# Young's modulus, longitudinal speed of sound and transverse speed of sound across crystals of two elements

Using MACE with MACE-MPA-0, the Young's modulus, longitudinal speed of sound and transverse speed of sound were calculated for 7 crystals of two elements, and the results are collected below.

```
crystal,structure,Young's modulus (GPa),longitudinal speed of sound (km/s),transverse speed of sound (km/s)
CuRu,C2/m,194.50,5.3,2.6
ScNi3,Cu3Au type,186.02,5.9,3.2
HfZn3,I4/mmm,127.73,4.2,2.3
HfCu,CsCl type,122.47,3.9,2.0
MnCu3,Cu3Au type,120.55,4.8,2.4
LaGa3,Cu3Au type,95.46,4.1,2.5
In4Cu,Ccce,24.16,2.7,1.1
```

Of all entries, the Young's modulus is highest for CuRu, at 194.50 GPa, and lowest for In4Cu, at 24.16 GPa. The table shows a tendency for longitudinal speed of sound and Young's modulus to increase together: where the longitudinal speed of sound is higher, the Young's modulus is mostly higher. The tendency does not hold for ScNi3 and CuRu. Although ScNi3 has a higher longitudinal speed of sound (5.9 km/s, against 5.3 km/s for CuRu), its Young's modulus of 186.02 GPa is lower than the 194.50 GPa of CuRu.